This covers 6 crystals of space group Imm2. The mean nearest-neighbour distance and lattice parameter c in the table were all obtained from PBE+D3(BJ) calculations in Quantum ESPRESSO.

\begin{tabular}{lrr}
\hline
crystal & mean nearest-neighbour distance (Å) & c (Å) \\
\hline
In2Te3 & 2.7880 & 6.147 \\
AgS2N & 1.7830 & 5.222 \\
AlB3As4 & 2.0120 & 6.266 \\
AlB3P4 & 1.9100 & 5.975 \\
LiSe2ClO2 & 1.8366 & 5.806 \\
AlB3N4 & 1.4991 & 4.707 \\
\hline
\end{tabular}

As a rule, a larger mean nearest-neighbour distance goes along with a larger lattice parameter c in this table, though it doesn't hold for every pair. In2Te3 and AlB3As4 go against it. The mean nearest-neighbour distance of In2Te3 is larger than that of AlB3As4 (2.7880 Å and 2.0120 Å), but the lattice parameter c of In2Te3 is smaller: 6.147 Å compared with 6.266 Å. The largest lattice parameter c here belongs to AlB3As4, at 6.266 Å. The smallest lattice parameter c belongs to AlB3N4, at 4.707 Å.